## Computed effective hole mass and minimum direct gap of crystals that contain titanium

The table lists the effective hole mass and minimum direct gap of 13 crystals that contain titanium, calculated at the PBEsol level with CP2K 2026.2. The mean atomic mass requires no calculation and is obtained from the chemical formula.

```json
[
  {"crystal": "TiSi2O6", "structure": "C2", "hole mass (mₑ)": 2.880, "mean atomic mass (u)": 22.23, "minimum direct gap (eV)": 4.4},
  {"crystal": "Zr3TiO8", "structure": "Pmm2", "hole mass (mₑ)": 1.540, "mean atomic mass (u)": 37.46, "minimum direct gap (eV)": 2.8},
  {"crystal": "HfTi3O8", "structure": "I-42m", "hole mass (mₑ)": 1.327, "mean atomic mass (u)": 37.51, "minimum direct gap (eV)": 2.5},
  {"crystal": "HfTiPb2O6", "structure": "R3m", "hole mass (mₑ)": 0.477, "mean atomic mass (u)": 73.68, "minimum direct gap (eV)": 2.5},
  {"crystal": "Sr3HfTi2O9", "structure": "P-3m1", "hole mass (mₑ)": 1.116, "mean atomic mass (u)": 45.41, "minimum direct gap (eV)": 2.4},
  {"crystal": "Mg2TiGeO6", "structure": "P4/mmm", "hole mass (mₑ)": 1.533, "mean atomic mass (u)": 26.51, "minimum direct gap (eV)": 2.4},
  {"crystal": "BaSrHfTiO6", "structure": "P4_2/mmc", "hole mass (mₑ)": 1.154, "mean atomic mass (u)": 54.73, "minimum direct gap (eV)": 2.3},
  {"crystal": "ZrTiO4", "structure": "Cmmm", "hole mass (mₑ)": 1.947, "mean atomic mass (u)": 33.85, "minimum direct gap (eV)": 2.2},
  {"crystal": "BaTiAl2O6", "structure": "I-42m", "hole mass (mₑ)": 1.079, "mean atomic mass (u)": 33.52, "minimum direct gap (eV)": 1.8},
  {"crystal": "HfTiSn2O8", "structure": "C2/m", "hole mass (mₑ)": 1.789, "mean atomic mass (u)": 49.31, "minimum direct gap (eV)": 1.8},
  {"crystal": "HfTiGe2O6", "structure": "P4/mmm", "hole mass (mₑ)": 1.527, "mean atomic mass (u)": 46.76, "minimum direct gap (eV)": 1.7},
  {"crystal": "TiSiPb2O6", "structure": "Fm-3m", "hole mass (mₑ)": 0.417, "mean atomic mass (u)": 58.63, "minimum direct gap (eV)": 1.7},
  {"crystal": "TiSiO4", "structure": "I4_1md", "hole mass (mₑ)": 1.554, "mean atomic mass (u)": 23.32, "minimum direct gap (eV)": 1.5}
]
```

For the crystals listed, the effective hole mass shows no evident dependence on the minimum direct gap.